# Table of lattice parameter a and band gap for crystals of space group Fm-3m

GPAW was used with MS2 to calculate the lattice parameter a and band gap of 8 crystals of space group Fm-3m. The table gives the results.

```
crystal	a (Å)	band gap (eV)
Cs2SiF6	8.90	7.7
Rb2SiF6	8.45	7.8
K3Sb	8.45	1.3
K2SiF6	8.07	8.1
Ba2NiWO6	8.07	2.4
Na3Sb	7.44	1.0
Cu3Sb	6.12	0.0
AlRe3	6.11	0.0
```

The lattice parameter a tends to follow the band gap. It is mostly larger where the band gap is larger. K2SiF6 and Cs2SiF6 break the tendency. With 8.1 eV, the band gap of K2SiF6 is larger than the 7.7 eV of Cs2SiF6. Its lattice parameter a, 8.07 Å, is smaller than the 8.90 Å of Cs2SiF6.